# Calculated density and volume per atom for crystals that contain silver

Below are density and volume per atom of 14 crystals that contain silver. They come from SevenNet-0 calculations run in SevenNet. The mean atomic mass column is derived from the formula alone.

| crystal | density (g/cm³) | mean atomic mass (u) | volume per atom (Å³) |
|---|---|---|---|
| CuAg2Mo2 (I4mm) | 10.271 | 94.2 | 15.2 |
| InCuAgRh (Pmmm) | 9.957 | 97.3 | 16.2 |
| HfGa2Ag (P4/mmm) | 9.951 | 106.5 | 17.8 |
| CuAg11Sn4 (Pm) | 9.369 | 107.8 | 19.1 |
| In4Co3Ni3AgPd (Pm) | 8.435 | 85.5 | 16.8 |
| Ag4BC3 (P-6m2) | 6.851 | 59.8 | 14.5 |
| CrAgO2 (C2/m) | 6.292 | 48.0 | 12.7 |
| LiTaNbAgO6 (C2) | 5.897 | 48.5 | 13.6 |
| Na2Ag2TeSe (P4/nmm) | 5.318 | 78.0 | 24.4 |
| Zn2InAgSe4 (I-42m) | 5.287 | 83.7 | 26.3 |
| Li3Co2AgO6 (C2/m) | 4.870 | 28.5 | 9.7 |
| LiAgF2 (Pmn2_1) | 4.641 | 38.2 | 13.7 |
| K4AgAuBiSb (Cm) | 4.629 | 99.0 | 35.5 |
| LiCuAgTeS3I (P1) | 4.418 | 66.1 | 24.9 |

The largest volume per atom belongs to K4AgAuBiSb. The smallest belongs to Li3Co2AgO6. Sorting by the volume per atom roughly sorts the crystals by the mean atomic mass as well, in the same direction. One exception involves LiCuAgTeS3I and InCuAgRh. Of the two, LiCuAgTeS3I has the larger volume per atom, 24.9 Å³ to 16.2 Å³. Its mean atomic mass, at 66.1 u, is lower than the 97.3 u of InCuAgRh.